For 7 crystals that contain tantalum, the maximum zone-centre phonon frequency without LO shift and density of states near the Fermi level were calculated with PBEsol, using SIESTA, and are collected in the table.

```
crystal                    max. phonon at Γ, no LO shift (cm⁻¹)  DOS within 0.2 eV of the Fermi level (states/eV per atom)
TaV (Cmmm)                                                  220                                                      1.636
TaCu3 (Cu3Au type)                                          190                                                      1.500
TaRu (CsCl type)                                            145                                                      1.489
TaAl2Cu (I4/mmm)                                            351                                                      1.194
TiTaRu2 (P4/mmm)                                            278                                                      0.772
TaPbO3 (cubic perovskite)                                   554                                                      0.424
Ca2ZrTaO6 (P4/mmm)                                          766                                                      0.183
```

- In general, the maximum zone-centre phonon frequency without LO shift is lower where the density of states near the Fermi level is higher.
- Not all crystals follow this pattern. For TaV, the density of states near the Fermi level is 1.636 states/eV per atom and thus higher than the 1.489 states/eV per atom of TaRu, while the maximum zone-centre phonon frequency without LO shift of TaV (220 cm⁻¹) is higher than that of TaRu (145 cm⁻¹).
- The density of states near the Fermi level is highest for TaV and lowest for Ca2ZrTaO6, with values of 1.636 states/eV per atom and 0.183 states/eV per atom respectively.